### Silicon-doped crystals: calculated change in volume per atom, distance to the site's neighbours, maximum gap near the Fermi level and substitution energy

For 14 silicon-doped crystals, the change in volume per atom, distance to the site's neighbours, maximum gap near the Fermi level and substitution energy were calculated with PBEsol using GPAW 26.7.0, and the values are given below.

```
crystal       crystal structure                      defect  change in volume (%)  mean distance to neighbours (Å)  max. gap near the Fermi level (eV)  substitution energy (eV)
Al2CS                      P3m1  Si-doped, cell of 36 atoms                -0.465                             1.79                                 1.6                       2.2
Ga3AlAs4                   P3m1  Si-doped, cell of 32 atoms                -0.224                             2.40                                 0.5                       1.3
Al2SbP                    P-4m2  Si-doped, cell of 32 atoms                -0.725                             2.45                                 0.4                       1.4
Al2In2AsP3                   Pm  Si-doped, cell of 32 atoms                -0.239                             2.48                                 0.6                       1.6
Al3Ga3Sb4As2                 Cm  Si-doped, cell of 24 atoms                -2.154                             2.43                                 0.3                       0.8
B6As                       R-3m  Si-doped, cell of 28 atoms                 0.022                             1.99                                 2.5                       1.6
Na3AsS4                   I-43m  Si-doped, cell of 32 atoms                -1.211                             2.14                                 1.4                      -1.0
Al2InAsP2                  P3m1  Si-doped, cell of 24 atoms                 0.712                             2.42                                 0.7                       2.0
Al2CdS4                  spinel  Si-doped, cell of 28 atoms                -0.049                             2.43                                 1.4                       2.4
Al3SbAs2                   Imm2  Si-doped, cell of 30 atoms                -1.641                             2.45                                 0.7                       1.2
Al5GaAs6                   P3m1  Si-doped, cell of 48 atoms                -0.113                             2.41                                 0.7                       1.2
Ge3SnSe8                    P-4  Si-doped, cell of 24 atoms                -0.479                             2.29                                 1.4                      -0.6
AlGa2As3                   Imm2  Si-doped, cell of 30 atoms                -0.115                             2.41                                 0.8                       1.4
Li3BS3                     Pnma  Si-doped, cell of 28 atoms                 1.052                             2.13                                 1.0                       0.6
```

The distance to the site's neighbours ranges from 1.79 Å for Si-doped Al2CS to 2.48 Å for Si-doped Al2In2AsP3. Where the maximum gap near the Fermi level is larger, the distance to the site's neighbours is mostly smaller. Against the trend, a larger maximum gap near the Fermi level is found for Si-doped Al2CdS4 than for Si-doped Ga3AlAs4 (1.4 eV and 0.5 eV), whereas the distance to the site's neighbours of Si-doped Al2CdS4 is larger: 2.43 Å, compared with 2.40 Å. The 4 crystals that contain sulfur have a mean distance to the site's neighbours of 2.12 Å. For the others, the mean is 2.37 Å.